### Calculated outward shift of the neighbours, defect formation energy and maximum shift of a host atom for strontium vacancies in crystals that contain oxygen

The following table covers 7 strontium vacancies in crystals that contain oxygen. It shows their calculated outward shift of the neighbours, defect formation energy and maximum shift of a host atom, obtained with MACE-MPA-0+D3(BJ) in MACE 0.3.16.

| crystal | crystal structure | defect | mean outward shift of neighbours (Å) | defect formation energy (eV) | max. shift of a host atom (Å) |
|---|---|---|---|---|---|
| Sr2ZrTiO6 | I4/m | Sr vacancy, cell of 39 atoms | 0.12 | 8.0 | 0.2 |
| Sr3GeO5 | P-43m | Sr vacancy, cell of 35 atoms | 0.23 | 6.4 | 0.3 |
| SrO | rock salt | Sr vacancy, cell of 31 atoms | 0.18 | 0.8 | 0.2 |
| Sr3Ti2O7 | I4/mmm | Sr vacancy (12-fold site), cell of 23 atoms | 0.06 | 9.3 | 0.1 |
| BaSrZrGeO6 | F-43m | Sr vacancy, cell of 39 atoms | 0.12 | 7.4 | 0.1 |
| SrTiO3 | Amm2 | Sr vacancy, cell of 29 atoms | 0.08 | 8.8 | 0.1 |
| Sr2HfSnO6 | I4/m | Sr vacancy, cell of 29 atoms | 0.13 | 8.8 | 0.3 |

The highest defect formation energy in this set belongs to the Sr vacancy in Sr3Ti2O7, and the lowest defect formation energy belongs to the Sr vacancy in SrO. Their values are 9.3 eV and 0.8 eV. On the whole, a higher defect formation energy goes with a smaller outward shift of the neighbours in this table. A few crystals may not follow this. Not every pair fits. Compare the Sr vacancy in Sr2HfSnO6 (defect formation energy 8.8 eV, outward shift of the neighbours 0.13 Å) with the Sr vacancy in Sr2ZrTiO6 (defect formation energy 8.0 eV, outward shift of the neighbours 0.12 Å). The defect formation energy is higher for the Sr vacancy in Sr2HfSnO6, and yet the outward shift of the neighbours is larger. All defects here carry no charge, and their energies refer to atoms exchanged with the pure elements.